## Minimum direct gaps of crystals of four elements

Below are 8 crystals of four elements with their minimum direct gaps, calculated with rMS-RPBEl using VASP. The structures come from an earlier relaxation with r2SCAN. The mean atomic mass is not a calculated result. It follows from the formula.

| crystal | structure | minimum direct gap (eV) | mean atomic mass (u) |
|---|---|---|---|
| ZnSnAsP | I2_12_12_1 | 0.55 | 72.5 |
| SiGeSn2O8 | Cmmm | 1.95 | 38.8 |
| MgSnAsP | I2_12_12_1 | 1.27 | 62.2 |
| SrPtS2O | Cmcm | 0.74 | 72.6 |
| CdSnAsP | I2_12_12_1 | 0.18 | 84.3 |
| HfSiSn2O8 | Cmmm | 2.66 | 47.7 |
| Al6Sb3As2P | Cm | 1.05 | 59.0 |
| SiSn2PbO8 | Cmmm | 0.60 | 50.1 |

Of all entries, HfSiSn2O8 has the largest minimum direct gap (2.66 eV) and CdSnAsP the smallest minimum direct gap (0.18 eV). The minimum direct gap mostly goes down as the mean atomic mass goes up. The tendency does not hold for MgSnAsP and SiSn2PbO8. With 62.2 u, MgSnAsP has a higher mean atomic mass than SiSn2PbO8 (50.1 u), while its minimum direct gap, 1.27 eV, is larger than that of SiSn2PbO8 (0.60 eV). In the table, 3 crystals contain silicon. Their mean minimum direct gap is 1.74 eV, compared with 0.76 eV for the rest.